# Fermi velocity and density of states near the Fermi level for a set of crystals of three elements

The table lists the Fermi velocity and density of states near the Fermi level of 6 crystals of three elements, calculated with r2SCAN in GPAW. Structural relaxation was carried out beforehand with r2SCAN+rVV10. Unlike the other columns, the mean atomic mass was derived from the formula.

| crystal | mean Fermi velocity (×10⁵ m/s) | mean atomic mass (u) | DOS within 0.2 eV of the Fermi level (states/eV per atom) |
|---|---|---|---|
| SiPb2C (P-6m2) | 3.51 | 113.6 | 0.525 |
| CuSnO2 (P4mm) | 4.55 | 53.6 | 0.281 |
| SiGe2C (P-6m2) | 3.49 | 46.3 | 0.178 |
| Ge2PbC (P3m1) | 7.52 | 91.1 | 0.436 |
| SiSn2C (P-6m2) | 3.82 | 69.4 | 0.361 |
| Ge2SnC (P3m1) | 8.09 | 69.0 | 0.393 |

The highest density of states near the Fermi level in the table is found for SiPb2C, with 0.525 states/eV per atom. The lowest density of states near the Fermi level is that of SiGe2C, with 0.178 states/eV per atom. With some exceptions, the crystals with a higher density of states near the Fermi level are also those with a higher mean atomic mass. Compared with SiSn2C, Ge2SnC has a higher density of states near the Fermi level (0.393 states/eV per atom against 0.361 states/eV per atom) and nevertheless a lower mean atomic mass (69.0 u against 69.4 u).